**Computed electron affinity, ionisation energy and band gap for a set of films with (110) faces**

This entry collects electron affinity, ionisation energy and band gap for 8 films with (110) faces. The values come from r2SCAN+rVV10 calculations carried out in VASP 6.6.1. These calculations start from structures that had already been relaxed with PBE.

| crystal | crystal structure | film | electron affinity (eV) | ionisation energy (eV) | band gap (eV) |
|---|---|---|---|---|---|
| C(110) | diamond | 8.8 Å, H-capped | 0.709 | 3.2 | 2.480 |
| AlHO2(110) | Pnma | 6.9 Å | 2.515 | 6.2 | 3.725 |
| RbKAu2(110) | Heusler | 8.7 Å | 2.762 | 3.8 | 1.052 |
| YScN2(110) | P4/mmm | 11.8 Å | 2.976 | 3.4 | 0.446 |
| Sn(110) | diamond | 4.7 Å, H-capped | 3.602 | 5.1 | 1.492 |
| BSb(110) | zinc blende | 9.3 Å | 4.565 | 4.9 | 0.326 |
| AlAs(110) | zinc blende | 6.1 Å | 5.059 | 5.6 | 0.559 |
| BP(110) | – | 11 Å, P at the surface | 5.289 | 5.8 | 0.504 |

The largest band gap here belongs to AlHO2(110) (3.725 eV), and the smallest to BSb(110) (0.326 eV). Crystals with a larger band gap generally have a smaller electron affinity, though not without exception. Compare AlAs(110) and YScN2(110): the band gap is larger for AlAs(110) (0.559 eV as opposed to 0.446 eV), yet the electron affinity of AlAs(110) is larger, at 5.059 eV against 2.976 eV.